# Calculated band gap, mean nearest-neighbour distance and density of crystals of space group R-3m

The band gap, mean nearest-neighbour distance and density listed here for 10 crystals of space group R-3m are calculated values. We obtained them with PBEsol in Quantum ESPRESSO. The mean atomic mass in the table is not a result of the calculations. It follows directly from the formula.

```
crystal     mean atomic mass (u)  band gap (eV)  mean nearest-neighbour distance (Å)  density (g/cm³)
ZrTa3C4                    85.26            0.0                                 2.23           12.504
CoO                        37.47            0.0                                 2.08            7.110
Zr4VC5                     47.59            0.0                                 2.27            6.651
InAgS2                     71.70            0.0                                 2.66            6.221
Ta3W2C5                    97.06            0.0                                 2.19           15.125
Pb5Se4S                   138.39            0.2                                 3.02            8.278
CaSnS2                     55.73            1.1                                 2.84            3.945
RbBiS2                     89.64            1.3                                 2.95            5.309
Tl2BrCl                   131.03            1.9                                 3.19            6.523
Mg3ZnGe2O8                 29.40            2.4                                 1.87            4.800
```

As a rule, the band gap is smaller where the density is higher. This is a tendency, not a strict law. Compare Pb5Se4S with InAgS2. Although Pb5Se4S has the higher density (8.278 g/cm³, against 6.221 g/cm³), its band gap of 0.2 eV is larger than the 0.0 eV of InAgS2. Tl2BrCl and CaSnS2 also go against the tendency. The density of Tl2BrCl is 6.523 g/cm³ and that of CaSnS2 is 3.945 g/cm³, while their band gaps are 1.9 eV and 1.1 eV, so the band gap of Tl2BrCl is larger.